# Results for boron vacancies: maximum shift of a host atom, outward shift of the neighbours and maximum gap near the Fermi level

Below are 9 boron vacancies with their maximum shift of a host atom, outward shift of the neighbours and maximum gap near the Fermi level. The values come from calculations with PBEsol, run in GPAW 26.7.0.

| crystal | crystal structure | defect | max. shift of a host atom (Å) | mean outward shift of neighbours (Å) | max. gap near the Fermi level (eV) |
|---|---|---|---|---|---|
| BP | zinc blende | B vacancy, cell of 31 atoms | 0.01 | 0.0 | 0.475 |
| B3AsP2 | P3m1 | B vacancy (next to 1 As and 3 P), cell of 23 atoms | 0.08 | 0.0 | 0.268 |
| B6P | R-3m | B vacancy (next to 5 B and 1 P), cell of 27 atoms | 0.10 | 0.0 | 0.686 |
| B2AsP | P-4m2 | B vacancy, cell of 31 atoms | 0.12 | 0.0 | 0.437 |
| CsBC7 | Amm2 | B vacancy, cell of 35 atoms | 0.17 | 0.0 | 0.517 |
| B12AsP | R3m | B vacancy (site 3 of 4), cell of 55 atoms | 0.26 | 0.0 | 0.768 |
| Al2B3N5 | C2 | B vacancy (site 2 of 2), cell of 29 atoms | 0.27 | 0.2 | 2.258 |
| MgTiB2O6 | R-3 | B vacancy, cell of 39 atoms | 0.28 | 0.3 | 2.539 |
| AlBN2 | P3m1 | B vacancy (site 2 of 2), −2% biaxial strain in the (0001) plane, cell of 31 atoms | 0.28 | 0.2 | 2.475 |

Of these crystals, the B vacancy in MgTiB2O6 has the largest maximum gap near the Fermi level, at 2.539 eV. The B vacancy in B3AsP2 has the smallest maximum gap near the Fermi level, at 0.268 eV. In general, the larger the maximum shift of a host atom, the larger the maximum gap near the Fermi level. An exception is the B vacancy in B3AsP2. It has a larger maximum shift of a host atom than the B vacancy in BP (0.08 Å and 0.01 Å), yet a smaller maximum gap near the Fermi level (0.268 eV and 0.475 eV).